### Computed density of states near the Fermi level and work function for a set of films that contain carbon

The table lists the density of states near the Fermi level and work function of 7 films that contain carbon, calculated with PBE in GPAW. The crystal structures were relaxed beforehand with LDA.

| crystal | crystal structure | film | DOS within 0.2 eV of the Fermi level (states/eV per atom) | work function (eV) |
|---|---|---|---|---|
| Ti4Si3C(001) | – | 10 Å, C at the surface | 0.717 | 3.160 |
| HfC(110) | rock salt | 14.5 Å | 0.304 | 3.575 |
| NbC(001) | rock salt | 13.3 Å | 0.328 | 3.637 |
| TaNbC2(11-20) | P-6m2 | 9.2 Å | 0.349 | 4.059 |
| TaVC2(10-10) | R-3m | 5.2 Å | 0.490 | 4.248 |
| Si4Ge3C(010) | Cm | 9.2 Å | 0.264 | 4.680 |
| Co2C(001) | Pnnm | 7.1 Å | 1.435 | 5.142 |

In terms of density of states near the Fermi level, Co2C(001) comes top with 1.435 states/eV per atom and Si4Ge3C(010) bottom with 0.264 states/eV per atom. Within this set, the work function and the density of states near the Fermi level vary largely independently of each other.